For 12 crystals that contain lead, we calculate the maximum zone-centre phonon frequency without LO shift and mean nearest-neighbour distance with PBEsol, running the calculations in the unnamed plane-wave code, and collect the results in the table below.

| crystal | structure | max. phonon at Γ, no LO shift (cm⁻¹) | mean nearest-neighbour distance (Å) |
|---|---|---|---|
| Hg3Pb3Te4Se2 | P3m1 | 155 | 2.8466 |
| ZnCu2PbSe2S2 | Fmm2 | 295 | 2.3508 |
| OsPb | P2_13 | 177 | 2.7481 |
| HgPb2SeS2 | P-3m1 | 221 | 2.8724 |
| ZrTiPb2O6 | P4/mcc | 812 | 2.1171 |
| Pb6TeSe5 | P-6m2 | 148 | 3.0030 |
| Sr2ZrPbO6 | Amm2 | 731 | 2.1629 |
| Si5PbC6 | P3m1 | 933 | 1.9004 |
| LaTaPb2O6 | I4/m | 778 | 2.1525 |
| Si3Ge4Pb | R3m | 378 | 2.4327 |
| SiGeSnPbO8 | Imm2 | 769 | 1.8708 |
| MgCdPb2N4 | I-4 | 533 | 2.1395 |

Crystals with a higher maximum zone-centre phonon frequency without LO shift mostly have a smaller mean nearest-neighbour distance. With a maximum zone-centre phonon frequency without LO shift of 812 cm⁻¹, ZrTiPb2O6 outranks SiGeSnPbO8 at 769 cm⁻¹. Its mean nearest-neighbour distance, however, comes out larger: 2.1171 Å for ZrTiPb2O6 against 1.8708 Å for SiGeSnPbO8. Such calculations cannot tell whether all of these crystals can be made. A few of them exist only on paper.